### Computed gap between filled and empty levels and maximum atomic spin moment for a set of point defects in crystals that contain boron

The following table collects gap between filled and empty levels and maximum atomic spin moment for 8 point defects in crystals that contain boron. These are calculated values, obtained with PBE using VASP.

| crystal | crystal structure | defect | gap between filled and empty levels (eV) | max. spin moment of an atom (μB) |
|---|---|---|---|---|
| BaCuB2O5 | C2 | H interstitial, cell of 28 atoms | 0.00 | 0.52 |
| Al5BN6 | R3 | Al vacancy (site 2 of 3), cell of 47 atoms | 0.56 | 0.48 |
| AlB2N3 | Cmc2_1 | Al vacancy, cell of 47 atoms | 0.00 | 0.40 |
| YScB2O6 | R-3 | Y vacancy, cell of 39 atoms | 0.00 | 0.27 |
| Al3GaB2N6 | Cm | Al interstitial, cell of 37 atoms | 0.15 | 0.18 |
| Ca3BAsO3 | P6_3/mmc | Ca vacancy (6-fold site), cell of 47 atoms | 0.00 | 0.18 |
| Na3BN2 | P2_1/c | Na vacancy (4-fold site), cell of 23 atoms | 0.00 | 0.13 |
| BAs | – | Ge-doped, sheet, cell of 32 atoms | 0.06 | 0.10 |

If we compare the maximum atomic spin moment with the gap between filled and empty levels, no clear pattern appears in this set of crystals. Of all the crystals listed, the H interstitial in BaCuB2O5 has the largest maximum atomic spin moment, at 0.52 μB. The smallest maximum atomic spin moment belongs to Ge-doped BAs, at 0.10 μB.